## Volume per atom, minimum optical phonon frequency, longitudinal speed of sound and bulk modulus for crystals of three elements

The table lists volume per atom, minimum optical phonon frequency, longitudinal speed of sound and bulk modulus for 13 crystals of three elements, calculated with EAM in LAMMPS.

```
crystal,volume per atom (Å³),min. optical phonon at Γ (cm⁻¹),longitudinal speed of sound (km/s),bulk modulus (GPa)
ZrW2Mo (P2/m),17.0,106,5.2,230.79
AgAu3Pd4 (C2/m),15.8,51,3.8,168.35
Cu2AgAu (P4/mmm),14.6,92,3.6,125.81
Cu4Ag3Pt (Pmm2),14.3,82,3.9,122.36
CoCu2Ag2 (R3m),14.2,48,4.3,126.55
Co2AgPd (P2/m),13.7,77,5.0,177.85
Ni2PdPt (Cmmm),12.7,32,4.5,198.42
Ta3AlCo8 (C2/m),12.6,65,5.1,206.70
Fe2CoPd (Pmmm),12.5,109,4.8,154.70
Co2Cu2Pt (R3m),12.1,51,4.2,150.95
Co2NiPt (Cmmm),11.8,99,4.6,195.32
Co6NiPt (P-6m2),11.4,102,5.1,196.54
FeNi6Pt (Fm-3m),11.1,90,5.1,194.72
```

Longitudinal speed of sound ranges from 3.6 km/s for Cu2AgAu to 5.2 km/s for ZrW2Mo. By and large, the crystals with the higher longitudinal speed of sound are also those with the higher bulk modulus. Compare CoCu2Ag2 with AgAu3Pd4. With 4.3 km/s, CoCu2Ag2 has the higher longitudinal speed of sound (against 3.8 km/s), yet its bulk modulus of 126.55 GPa is lower than the 168.35 GPa of AgAu3Pd4. The 4 crystals that contain copper have a mean longitudinal speed of sound of 4.0 km/s. The others average 4.8 km/s.